For 12 crystals that contain silicon, the elastic constant C11, volume per atom and maximum zone-centre phonon frequency without LO shift were calculated with PBEsol using Quantum ESPRESSO 7.5 and are given below.

| crystal | structure | C11 (GPa) | volume per atom (Å³) | max. phonon at Γ, no LO shift (cm⁻¹) |
|---|---|---|---|---|
| ZrSiO4 | F-43m | 125.00 | 23.362 | 1049 |
| ZrSiO4 | I4_1/amd | 404.52 | 10.911 | 998 |
| Si4SnC5 | P3m1 | 424.86 | 11.402 | 919 |
| Ag2SiF6 | Fm-3m | 53.89 | 12.437 | 708 |
| NbSi3N4 | Pm-3m | 366.70 | 9.798 | 542 |
| Si3Sn | P3m1 | 129.48 | 23.222 | 460 |
| Zr2WSi2 | P4/mbm | 350.97 | 16.661 | 451 |
| TcSi | P2_13 | 353.74 | 13.210 | 439 |
| NbMoSi | P3m1 | 242.48 | 16.147 | 418 |
| PdSi2 | I4/mcm | 271.98 | 14.684 | 393 |
| BaSi2 | P4_332 | 90.76 | 24.702 | 368 |
| NiRuSi | half-Heusler | 220.90 | 13.502 | 294 |

A higher elastic constant C11 mostly goes with a smaller volume per atom. Compared with Ag2SiF6, Zr2WSi2 has a higher elastic constant C11, 350.97 GPa against 53.89 GPa, and nevertheless a larger volume per atom, 16.661 Å³ against 12.437 Å³. The highest elastic constant C11 belongs to Si4SnC5 (424.86 GPa), the lowest to Ag2SiF6 (53.89 GPa).